Using VASP and r2SCAN+rVV10, we calculated the minimum direct gap, electron affinity and ionisation energy of 11 sheets that contain tin, and the table that follows lists them for each crystal. The crystal structures used here had been relaxed beforehand with PBE+D3(BJ).

```
crystal                    form  minimum direct gap (eV)  electron affinity (eV)  ionisation energy (eV)
TiSnSe4                2 layers                    0.483                   5.484                   5.814
GeSn2Se6               2 layers                    0.487                   5.602                   6.090
SnPbI6                 2 layers                    1.002                   5.420                   6.345
TiSn2S6            single layer                    1.211                   5.830                   6.712
ZrSnS4             single layer                    1.265                   6.301                   6.870
SnSe2              single layer                    1.397                   5.257                   6.292
GeSnS4                 2 layers                    1.401                   5.650                   6.764
HfSn2S6            single layer                    1.524                   5.795                   7.148
Pt2SnSe6           single layer                    1.559                   4.532                   5.744
SnPbO2                 4 layers                    1.796                   2.507                   3.418
SnS2      turned 180°, S over S                    2.005                   5.333                   7.067
```

Of all the crystals here, HfSn2S6 has the highest ionisation energy (7.148 eV), while SnPbO2 has the lowest (3.418 eV). Crystals with a higher ionisation energy tend to have a larger electron affinity as well. You can see an exception in SnS2 and GeSn2Se6: SnS2 has the higher ionisation energy of the two, 7.067 eV compared with 6.090 eV, and still its electron affinity (5.333 eV) is smaller than that of GeSn2Se6 (5.602 eV). You will find one more exception when you look at SnSe2 and TiSnSe4: the ionisation energy of SnSe2 is higher, 6.292 eV against 5.814 eV, while its electron affinity is still smaller, 5.257 eV compared with 5.484 eV. A mean ionisation energy of 6.912 eV is found for the 5 crystals that contain sulfur, against 5.617 eV for all the others.